Here we have 11 films with (001) faces that contain iron, and the table gives their mean nearest-neighbour distance and surface energy as we calculate them with PET-OMat-S in UPET 0.3.1.

```
crystal,crystal structure,film,mean nearest-neighbour distance (Å),surface energy (J/m²)
FeCoP(001),Pnma,12.9 Å,2.201,1.97
Fe2Ni3(001),Immm,12.6 Å,2.462,2.45
FeTe2(001),Pnnm,11.5 Å,2.502,0.77
MnFe2Co2(001),C2/m,4.5 Å,2.379,2.75
Fe(001),bcc,5.7 Å,2.447,2.65
FeB(001),Cmcm,7.4 Å,1.940,3.03
Sr2FeO4(001),I4/mmm,18.7 Å,2.121,0.52
Fe2Co3(001),I4/mmm,7.1 Å,2.406,2.57
FeSe2(001),Pa-3,8.6 Å,2.329,0.79
CrAl2FeGe2(001),P-4m2,17.2 Å,2.543,1.17
CrFe2(001),Fmmm,11.8 Å,2.432,2.55
```

FeB(001) has the highest surface energy in the table, 3.03 J/m², and Sr2FeO4(001) has the lowest, 0.52 J/m². In this table, surface energy and mean nearest-neighbour distance don't track each other in any clear way.